# Change in volume per atom and distance to the site's neighbours, calculated for point defects in crystals that contain germanium

For 8 point defects in crystals that contain germanium, change in volume per atom and distance to the site's neighbours were calculated with PET-OMAD-S in UPET, and the table gives the results.

| crystal | crystal structure | defect | change in volume (%) | mean distance to neighbours (Å) |
|---|---|---|---|---|
| Si3GeSnC3 | P3m1 | Ga-doped, cell of 32 atoms | 0.10 | 1.92 |
| Si7Ge3 | R3m | Ga-doped, cell of 30 atoms | 0.51 | 2.39 |
| Ni4Si3Ge | R3 | 25% Pd | 6.45 | 2.66 |
| SiGe2Sn | P3m1 | Bi-doped, cell of 36 atoms | 0.90 | 2.69 |
| Sc2GeTe4 | I-4m2 | Pb-doped, cell of 35 atoms | 1.51 | 3.11 |
| TiTa2Si3Ge3 | C2 | 16.7% Hf | 1.07 | 2.76 |
| GeSnPb2 | R3m | 25% Sb | 3.40 | 2.96 |
| SiGe7 | R3 | B-doped, cell of 32 atoms | -3.12 | 2.11 |

At the ends of the change in volume per atom range stand B-doped SiGe7, with -3.12 %, and Ni4Si3Ge with 25% Pd, with 6.45 %. Where the change in volume per atom is larger, the distance to the site's neighbours is mostly larger too. The tendency fails for Ni4Si3Ge with 25% Pd and Pb-doped Sc2GeTe4: change in volume per atom 6.45 % against 1.51 %, distance to the site's neighbours 2.66 Å against 3.11 Å. The crystal with the larger change in volume per atom, Ni4Si3Ge with 25% Pd, has the smaller distance to the site's neighbours.